### Calculated mean nearest-neighbour distance and formation energy of crystals of space group Im-3

The table below lists the mean nearest-neighbour distance and formation energy of 13 crystals of space group Im-3, calculated with PBEsol in VASP. For clarity, the mean atomic mass is derived from the formula and is not a calculated result.

```
crystal      mean nearest-neighbour distance (Å)  formation energy (eV/atom)  mean atomic mass (u)
TaAl12                                     2.756                     −0.0550                 38.83
WO3                                        1.904                     −2.1415                 57.96
Hf4Cd3SnO12                                2.137                     −2.6075                 68.09
PrOs4P12                                   2.365                     −0.6858                 74.91
CaOs4Sb12                                  2.675                     −0.1342                133.07
Hf4Zn3SnO12                                2.079                     −2.6687                 61.04
Zr4Zn3SnO12                                2.081                     −2.5776                 43.59
CeRu4Sb12                                  2.647                     −0.3487                117.97
Ga12Mo                                     2.742                     −0.0762                 71.74
SrCu7O12                                   1.911                     −0.7700                 36.22
Al12W                                      2.717                     −0.0757                 39.05
Hf4Hg3SnO12                                2.148                     −2.3582                 81.32
SrMn7O12                                   1.965                     −1.8864                 33.21
```

WO3 shows the smallest mean nearest-neighbour distance (1.904 Å), and TaAl12 the largest (2.756 Å). The formation energy and the mean nearest-neighbour distance broadly rise together. Crystals with a higher formation energy mostly also have a larger mean nearest-neighbour distance. One departure from the trend: SrCu7O12 has a higher formation energy than Hf4Cd3SnO12 (−0.7700 eV/atom versus −2.6075 eV/atom), while its mean nearest-neighbour distance is smaller (1.911 Å versus 2.137 Å). WO3 and Hf4Zn3SnO12 do not follow the tendency either. For WO3 the formation energy is higher (−2.1415 eV/atom, as opposed to −2.6687 eV/atom for Hf4Zn3SnO12), whereas its mean nearest-neighbour distance is smaller, 1.904 Å compared with 2.079 Å. The mean nearest-neighbour distance rises at every step of the series Hf4Zn3SnO12 2.079 Å, Hf4Cd3SnO12 2.137 Å, Hf4Hg3SnO12 2.148 Å, in which one element descends its group. Calculations of this kind do not establish whether all of these crystals can actually be made, and some of them exist only on paper.